Density and volume per atom for a set of crystals of two elements

Listed here are 18 crystals of two elements together with their density and volume per atom. The calculations used SevenNet-0 as implemented in SevenNet. The mean atomic mass follows directly from each formula and is not a result of the calculations.

| crystal | structure | density (g/cm³) | mean atomic mass (u) | volume per atom (Å³) |
|---|---|---|---|---|
| In2Sn | antifluorite | 6.044 | 116.1 | 31.903 |
| YBi | rock salt | 7.766 | 148.9 | 31.847 |
| InAs | wurtzite | 5.316 | 94.9 | 29.634 |
| La2P | I4/mmm | 6.186 | 102.9 | 27.632 |
| CdAg | CsCl type | 9.304 | 110.1 | 19.657 |
| MnAl4 | Im-3m | 3.059 | 32.6 | 17.684 |
| YN | P6_3/mmc | 4.918 | 51.5 | 17.376 |
| Au4Ru | R-3m | 17.266 | 177.8 | 17.098 |
| LuPt3 | Cu3Au type | 18.627 | 190.1 | 16.943 |
| Nb2W3 | C2/m | 14.456 | 147.5 | 16.940 |
| CoSe2 | Pa-3 | 7.183 | 72.3 | 16.712 |
| Al8Co | I4/mmm | 3.302 | 30.5 | 15.352 |
| MgO | zinc blende | 2.717 | 20.2 | 12.316 |
| Co2P | antifluorite | 7.147 | 49.6 | 11.528 |
| NiSi | P2_13 | 6.276 | 43.4 | 11.481 |
| CrNi3 | Fm-3m | 8.489 | 57.0 | 11.153 |
| TiO | P-62m | 5.016 | 31.9 | 10.571 |
| VB2 | P6/mmm | 5.108 | 24.2 | 7.863 |

The density is highest for LuPt3 and lowest for MgO, at 18.627 g/cm³ and 2.717 g/cm³ respectively. On the whole, mean atomic mass follows density: where the density is higher, the mean atomic mass tends to be higher. CrNi3 and In2Sn go against this: CrNi3 has the higher density of the two (8.489 g/cm³ against 6.044 g/cm³), yet its mean atomic mass is lower, 57.0 u against 116.1 u. Volume per atom explains the result. For In2Sn it is 31.903 Å³, for CrNi3 only 11.153 Å³, and the difference is large enough that In2Sn is less dense despite its heavier atoms. Another case runs against the tendency. The density of Co2P (7.147 g/cm³) is higher than that of InAs (5.316 g/cm³), whereas the mean atomic mass of Co2P (49.6 u) is lower than the mean atomic mass of InAs (94.9 u). The lower density of InAs comes entirely from the space its atoms occupy. Its volume per atom is 29.634 Å³, compared with 11.528 Å³ for Co2P, and this more than offsets its heavier atoms.